Crystals that contain erbium: formation energy and volume per atom

This table gives formation energy and volume per atom for 19 crystals that contain erbium. Calculations done in VASP 6.6.1 at the PBE level.

| crystal | structure | formation energy (eV/atom) | volume per atom (Å³) |
|---|---|---|---|
| Er9V4B | Cmcm | 0.147 | 23.61 |
| ErCr6Sn6 | Cmmm | 0.058 | 18.70 |
| SmErFe17C2 | Cm | -0.053 | 12.62 |
| Er2Mn17B3 | R-3m | -0.061 | 12.09 |
| Er2Fe2CoCu | Amm2 | -0.136 | 15.72 |
| Er4Ni2B5 | Pmm2 | -0.232 | 15.60 |
| Er12Mn2Sn3 | I4/mmm | -0.294 | 26.62 |
| Nd4ErGaNi2 | I4/mcm | -0.331 | 25.13 |
| Er2Ga12Ni | P4/nbm | -0.336 | 18.40 |
| Pr4Er5Cr10Ge10 | Immm | -0.349 | 19.64 |
| ErCr6Si6 | Cmcm | -0.372 | 13.31 |
| Er2Al9Fe3 | Cmcm | -0.416 | 15.90 |
| Er4Mn7Si6 | Im-3m | -0.435 | 16.24 |
| Er2Ga9Co3 | Cmcm | -0.474 | 15.71 |
| Nd5Er2Mn8Si10 | Cmmm | -0.494 | 18.10 |
| Er2Mn3As4 | P2_1/c | -0.620 | 17.95 |
| ErZr2V3Si6 | Immm | -0.623 | 16.08 |
| Er2CoSi2 | C2/m | -0.779 | 18.33 |
| Er2Fe2GeSe8 | Cmc2_1 | -1.031 | 23.76 |

- In this table, volume per atom does not track formation energy in any visible way.
- For formation energy, Er9V4B is at the top with 0.147 eV/atom and Er2Fe2GeSe8 at the bottom with -1.031 eV/atom.
- Close in formation energy, not in volume per atom. Nd4ErGaNi2: -0.331 eV/atom and 25.13 Å³. Er2Ga12Ni: -0.336 eV/atom and 18.40 Å³.
- Split the table. The 3 crystals that contain boron have a mean formation energy of -0.049 eV/atom. The remaining ones have -0.418 eV/atom.